Lattice parameter a and minimum optical phonon frequency for a set of crystals of space group P4mm that contain oxygen

The data set covers 7 crystals of space group P4mm that contain oxygen. For each of them the table gives the lattice parameter a and minimum optical phonon frequency, calculated with PBE+D3(BJ) in the unnamed plane-wave code.

| crystal | a (Å) | min. optical phonon at Γ (cm⁻¹) |
|---|---|---|
| MgSnO2 | 3.8641 | 195 |
| NaBiO2 | 4.1212 | 164 |
| GaCuO2 | 3.9338 | 83 |
| LaBiI2O2 | 4.0779 | 38 |
| ZrPbBr2O2 | 3.7612 | -49 |
| MgGeO3 | 3.4945 | -62 |
| ZrZnBr2O2 | 3.6247 | -77 |

In this table MgSnO2 reaches the highest minimum optical phonon frequency, 195 cm⁻¹, while ZrZnBr2O2 has the lowest minimum optical phonon frequency, -77 cm⁻¹. I see a tendency for crystals with a higher minimum optical phonon frequency to have a larger lattice parameter a too, with some exceptions. MgSnO2 has a higher minimum optical phonon frequency than LaBiI2O2 (195 cm⁻¹ against 38 cm⁻¹), yet its lattice parameter a is smaller (3.8641 Å against 4.0779 Å).

I list imaginary phonon frequencies as negative numbers. Where one appears, the structure is not stable in the form given. Whether each of these crystals can be made is not something these calculations can tell. A few exist only on paper.